### Mean nearest-neighbour distance and band gap of crystals that contain oxygen, as calculated

The table below lists 8 crystals that contain oxygen with their mean nearest-neighbour distance and band gap. All of these values come from PBEsol calculations run in VASP 6.6.1.

| crystal | structure | mean nearest-neighbour distance (Å) | band gap (eV) |
|---|---|---|---|
| Ba2ZrRuO6 | P4/mmm | 2.189 | 0.00 |
| LiLaTi2O6 | P4/mmm | 2.070 | 1.98 |
| NaNbO3 | Amm2 | 2.016 | 2.02 |
| ZnCdGeO3 | P3m1 | 1.996 | 0.00 |
| Y2Ta2O9 | C2/m | 1.981 | 0.00 |
| AlGaO3 | cubic perovskite | 1.968 | 0.00 |
| K2FeO4 | Cmcm | 1.954 | 0.80 |
| Cu3AgO2 | Cmce | 1.874 | 0.45 |

Sorting by band gap tells you little about the mean nearest-neighbour distance. The two don't follow each other in any obvious way in this set.